Minimum direct gaps for a set of crystals that contain selenium

For this part of the work we calculated the minimum direct gaps of 9 crystals that contain selenium, using PBE+D4 as implemented in VASP, and the results are collected in the table below. Before these calculations, the crystal structures had been relaxed with PBE. The column for mean atomic mass is derived from the formulas alone and required no calculation.

```
crystal    structure  mean atomic mass (u)  minimum direct gap (eV)
BaSe       rock salt                 108.2                      2.2
Mg5TeSe3S       Imm2                  51.8                      2.0
MgCdSe2         P3m1                  73.7                      1.3
Zn3Se2S         P3m1                  64.4                      1.3
MgCdSeS         P3m1                  61.9                      1.2
Zn2CdSeS2       Imm2                  64.4                      1.1
Bi2Se3          Pnma                 131.0                      1.0
Zn3TeSeS        P3m1                  72.5                      0.3
In2Se3          Imm2                  93.3                      0.3
```

The minimum direct gap and the mean atomic mass do not appear to be connected in any clear way for these crystals.